Computed change in volume per atom, substitution energy and maximum gap near the Fermi level of point defects in crystals that contain tellurium

Calculations with r2SCAN+D4 in the unnamed code gave the change in volume per atom, substitution energy and maximum gap near the Fermi level of 9 point defects in crystals that contain tellurium, which are listed in the table.

| crystal | crystal structure | defect | change in volume (%) | substitution energy (eV) | max. gap near the Fermi level (eV) |
|---|---|---|---|---|---|
| Al2CuAgTe4 | I-4 | S-doped, cell of 32 atoms | -2.3 | -0.825 | 1.561 |
| ZnBeTe2 | I-42d | B-doped, cell of 32 atoms | -1.9 | 3.718 | 1.261 |
| Cs2TeCl6 | Fm-3m | In-doped, cell of 36 atoms | -1.5 | -1.559 | 2.866 |
| Zn7TeSe2S4 | R3m | Ga-doped, cell of 42 atoms | 1.0 | 1.805 | 0.478 |
| HgZnTe2 | R3m | Ga-doped, cell of 28 atoms | 1.4 | 1.133 | 0.213 |
| Cd2TeSe | R3m | I-doped, −1.2% biaxial strain in the (0001) plane, cell of 28 atoms | 1.1 | 0.563 | 0.765 |
| Sr5TeSe4 | I4/m | As-doped, cell of 40 atoms | 0.3 | 3.106 | 1.577 |
| Ga2TeSe2 | I4_1md | Bi-doped, cell of 30 atoms | 0.1 | 1.224 | 0.817 |
| CdCuAgSiTe4 | I-4 | Au-doped, cell of 40 atoms | -0.9 | 1.123 | 0.587 |

Where the maximum gap near the Fermi level was larger, the change in volume per atom was mostly smaller. In-doped Cs2TeCl6 and S-doped Al2CuAgTe4 did not fit this. The maximum gap near the Fermi level of In-doped Cs2TeCl6 was larger (2.866 eV against 1.561 eV), but its change in volume per atom, -1.5 %, was larger than the -2.3 % of S-doped Al2CuAgTe4. The change in volume per atom ranged from -2.3 % for S-doped Al2CuAgTe4 to 1.4 % for Ga-doped HgZnTe2. Defect energies were computed for neutral defects, with atoms exchanged with the pure elements.